# Overview of minimum optical phonon frequency and density for crystals of space group C2/m that contain oxygen

This page gives calculated minimum optical phonon frequency and density for 20 crystals of space group C2/m that contain oxygen. The calculations were done in MACE 0.3.16 at the MACE-MPA-0 level. Unlike the other columns, the mean atomic mass needs no calculation beyond the formula.

```
crystal     min. optical phonon at Γ (cm⁻¹)  mean atomic mass (u)  density (g/cm³)
ScAlBi2O6                           −217.30                  58.6             7.46
YCu3Au2O6                             45.63                  64.1             6.95
BaHfAg2O4                             53.17                  74.4             6.66
LaLuO3                              −103.35                  72.4             8.12
Zr2TiNbO8                            −94.30                  37.6             5.02
In4SiO8                             −286.39                  47.3             5.76
Li3V2SbO6                           −128.85                  28.4             4.42
TaNbAl2O8                            −63.84                  38.0             5.92
ZrSiO4                              −219.69                  30.6             4.05
Cr2CoAuO4                             61.08                  53.0             7.19
Mg5HgO6                               78.44                  34.8             5.48
HfNbV2O8                            −351.43                  41.8             5.95
TaGaN2O                              −99.87                  58.9             7.90
YAlSi2O7                              53.31                  25.8             3.78
Al2FeRuO6                           −213.46                  30.7             4.06
La2AlRuO6                             87.01                  50.2             6.95
Cd2Sn3O8                              88.00                  54.5             6.38
ZrNbO4                               −89.93                  41.4             4.93
Mg5CuO6                              126.21                  23.4             4.01
Zn2BeHg2O5                          −548.77                  62.1             7.74
```

The density and the minimum optical phonon frequency show no obvious trend against each other in this set. For ZrSiO4 and Mg5CuO6 the density is nearly the same (4.05 g/cm³ vs. 4.01 g/cm³), but the minimum optical phonon frequency differs noticeably (−219.69 cm⁻¹ vs. 126.21 cm⁻¹). In terms of minimum optical phonon frequency, Zn2BeHg2O5 sits at the low end with −548.77 cm⁻¹ and Mg5CuO6 at the high end with 126.21 cm⁻¹. Where a phonon frequency in the table is negative, read it as imaginary. It tells us the structure isn't stable in this form.